VASP calculations at the PBEsol level gave the mean nearest-neighbour distance, basal-plane product of resistivity and mean free path, maximum atomic spin moment and density of states near the Fermi level of 10 crystals of space group I4/mmm shown in the table.

| crystal | mean nearest-neighbour distance (Å) | basal-plane product of resistivity and mean free path (×10⁻¹⁶ Ω m²) | max. spin moment of an atom (μB) | DOS within 0.2 eV of the Fermi level (states/eV per atom) |
|---|---|---|---|---|
| TiCo3 | 2.51 | 7.1 | 1.1 | 1.277 |
| Co2NiCu | 2.43 | 6.2 | 1.6 | 1.157 |
| TlCo2Se2 | 2.51 | 11.7 | 0.7 | 0.760 |
| Fe2PdPt | 2.65 | 7.5 | 2.9 | 0.636 |
| Fe2NiPt | 2.57 | 7.9 | 2.7 | 0.617 |
| TiAu2 | 2.79 | 21.8 | 0.2 | 0.607 |
| CaCo2P2 | 2.36 | 14.1 | 0.5 | 0.570 |
| CaCo2As2 | 2.46 | 15.3 | 0.6 | 0.568 |
| SrFe2Bi2 | 2.83 | 15.8 | 2.5 | 0.515 |
| Hf2CrCN2 | 2.16 | 9.5 | 2.2 | 0.336 |

A higher density of states near the Fermi level usually goes together with a smaller basal-plane product of resistivity and mean free path in this table. One exception is TiAu2. Its density of states near the Fermi level is higher than that of Hf2CrCN2 (0.607 states/eV per atom against 0.336 states/eV per atom), but its basal-plane product of resistivity and mean free path, 21.8 ×10⁻¹⁶ Ω m², is larger than that of Hf2CrCN2, 9.5 ×10⁻¹⁶ Ω m². The density of states near the Fermi level of Fe2NiPt is 0.617 states/eV per atom and that of TiAu2 is 0.607 states/eV per atom, almost equal. Their basal-plane products of resistivity and mean free path differ clearly, 7.9 ×10⁻¹⁶ Ω m² against 21.8 ×10⁻¹⁶ Ω m².